Listed are 9 crystals that contain hafnium together with their minimum direct gaps. The values were calculated in Quantum ESPRESSO 7.5 with BLYP. All structures used here were previously relaxed with PBEsol. The mean atomic mass in the table is not a result of the calculations but follows directly from the chemical formula.

| crystal | structure | minimum direct gap (eV) | mean atomic mass (u) |
|---|---|---|---|
| Zr3HfO8 | C2/m | 3.761 | 48.3 |
| HfAl2PbO6 | I-42m | 3.544 | 53.6 |
| SrHfAl2O6 | I-42m | 3.447 | 41.6 |
| CaHf2PbO6 | Pmm2 | 3.398 | 70.0 |
| KLaHfSnO6 | F-43m | 3.085 | 57.1 |
| KLaHfPbO6 | F-43m | 2.796 | 66.0 |
| HfTiSn2O8 | P-1 | 2.140 | 49.3 |
| HfTiSn2O6 | Amm2 | 2.122 | 56.0 |
| Hf2SiGe3N8 | Cm | 1.280 | 51.1 |

The minimum direct gap ranges from 1.280 eV for Hf2SiGe3N8 to 3.761 eV for Zr3HfO8. No consistent relation between the mean atomic mass and the minimum direct gap can be seen in these data.